**Calculated defect formation energy and maximum gap near the Fermi level of point defects in crystals that contain tungsten**

For 14 point defects in crystals that contain tungsten, we calculated the defect formation energy and maximum gap near the Fermi level using rVV10 as implemented in VASP, and the results are collected here.

| crystal | crystal structure | defect | defect formation energy (eV) | max. gap near the Fermi level (eV) |
|---|---|---|---|---|
| W2MoS6 | Cm | H interstitial, cell of 37 atoms | 1.8 | 0.858 |
| W3MoS8 | P-6m2 | Mo-on-W antisite (site 2 of 2), cell of 36 atoms | −0.2 | 0.843 |
| WMoO6 | Pm | O vacancy (site 6 of 6), cell of 31 atoms | 3.5 | 0.783 |
| W4MoS10 | Cm | H interstitial, cell of 31 atoms | 1.8 | 0.775 |
| W3MoSe8 | Imm2 | Se vacancy (site 2 of 4), cell of 23 atoms | 2.8 | 0.560 |
| W4Te7Se | P3m1 | Se-on-Te antisite (site 6 of 7), cell of 36 atoms | −0.7 | 0.472 |
| W2TeSe3 | P-3m1 | Te interstitial, cell of 37 atoms | 2.4 | 0.445 |
| WMoTe2S2 | P-6m2 | H interstitial, cell of 25 atoms | 0.4 | 0.392 |
| WMoTeSe3 | Cm | O interstitial, cell of 25 atoms | 0.1 | 0.300 |
| WTeSe | Cm | Te vacancy (site 2 of 4), cell of 23 atoms | 2.5 | 0.254 |
| WMoS4 | P-3m1 | S vacancy (site 3 of 4), cell of 35 atoms | 3.0 | 0.232 |
| WMoTe3S | P3m1 | Cu interstitial, cell of 25 atoms | 1.3 | 0.227 |
| WMo3Te7Se | P3m1 | Te vacancy (site 1 of 7), cell of 35 atoms | 1.8 | 0.222 |
| W4Te5S3 | P3m1 | Te vacancy (site 3 of 5), cell of 47 atoms | 1.6 | 0.219 |

In this table, the defect formation energy and the maximum gap near the Fermi level show no clear relation. We consider neutral defects only, and their energies assume atoms are exchanged with the pure elements.